**Computed substitution energy and distance to the site's neighbours for point defects in crystals that contain antimony**

I computed the substitution energy and distance to the site's neighbours for 12 point defects in crystals that contain antimony with PBE, using VASP 6.6.1, and collect the results in the following table.

```
crystal        crystal structure                                                              defect  substitution energy (eV)  mean distance to neighbours (Å)
AlNi2SbO6                     R3                                          Sn-doped, cell of 40 atoms                     4.612                           2.0984
Ga3Sb2As                    P3m1                                           N-doped, cell of 24 atoms                     2.013                           2.1346
AlGaSbAs                     R3m  Ge-doped, +2% biaxial strain in the (0001) plane, cell of 28 atoms                     1.148                           2.5252
InSb                    wurtzite                                          Ga-doped, cell of 36 atoms                     0.016                           2.7351
Al4In4Sb3AsP4                R3m                                          Pb-doped, cell of 32 atoms                     1.181                           2.7879
AlIn2Sb3                    P3m1                                          Cd-doped, cell of 24 atoms                     0.444                           2.8369
YPtSb               half-Heusler                                          As-doped, cell of 24 atoms                     0.352                           2.8605
GaIn2SbAs2                  P3m1                                          Te-doped, cell of 24 atoms                     0.091                           2.9385
Sb                          R-3m                                          Sn-doped, cell of 32 atoms                    −0.002                           2.9695
Sb2TeSe2                       –                                   As-doped, sheet, cell of 35 atoms                     0.983                           2.9791
Sb4Te3Se3                    P-1                                          Br-doped, cell of 30 atoms                    −0.208                           3.1034
CaZn2Sb2                   P-3m1                                          Sr-doped, cell of 30 atoms                    −0.129                           3.3085
```

The substitution energy and the distance to the site's neighbours tend to move in opposite directions: where the substitution energy is higher, the distance to the site's neighbours is mostly smaller. The tendency does not hold for As-doped Sb2TeSe2 and Ga-doped InSb: although the substitution energy of As-doped Sb2TeSe2 (0.983 eV) is higher than that of Ga-doped InSb (0.016 eV), the distance to the site's neighbours of As-doped Sb2TeSe2 (2.9791 Å) is larger than that of Ga-doped InSb (2.7351 Å). The substitution energy is highest for Sn-doped AlNi2SbO6, with 4.612 eV, and lowest for Br-doped Sb4Te3Se3, with −0.208 eV.